Data memo: elastic constant C11 and bulk modulus of crystals of four elements

Below are calculated values of elastic constant C11 and bulk modulus for 10 crystals of four elements. All calculations used PET-MAD-S 1.6 in UPET.

| crystal | structure | C11 (GPa) | bulk modulus (GPa) |
|---|---|---|---|
| Hg6TeSe2S3 | P3m1 | 65.96 | 47.9 |
| Cu2AgAsSe4 | I-42m | 76.83 | 60.5 |
| InAuPd2Sn | P3m1 | 147.45 | 107.1 |
| Li2MgGe2Sn | R3m | 80.56 | 42.8 |
| ScAl2GaN4 | P-42m | 248.89 | 181.4 |
| W2MoSi3Ge3 | I4mm | 342.98 | 183.1 |
| TiMoCN | R3m | 425.45 | 276.8 |
| Cu2HgSiSe4 | I-42m | 85.18 | 62.9 |
| Zn4CdTe2S3 | R3m | 93.13 | 58.3 |
| MgPb2SeS2 | P3m1 | 88.57 | 58.1 |

The extremes of bulk modulus are 276.8 GPa for TiMoCN and 42.8 GPa for Li2MgGe2Sn. Sorting by bulk modulus shows a tendency: a higher bulk modulus is usually paired with a higher elastic constant C11. The tendency does not hold for Cu2AgAsSe4 and MgPb2SeS2. Although Cu2AgAsSe4 has the higher bulk modulus, 60.5 GPa against 58.1 GPa, its elastic constant C11 of 76.83 GPa is lower than the 88.57 GPa of MgPb2SeS2. Cu2HgSiSe4 also runs against the tendency. Its bulk modulus is higher than that of Zn4CdTe2S3 (62.9 GPa against 58.3 GPa), yet its elastic constant C11 is lower than that of Zn4CdTe2S3 (85.18 GPa against 93.13 GPa). For the 4 crystals that contain selenium, the mean bulk modulus is 57.4 GPa, compared with 141.6 GPa for the others.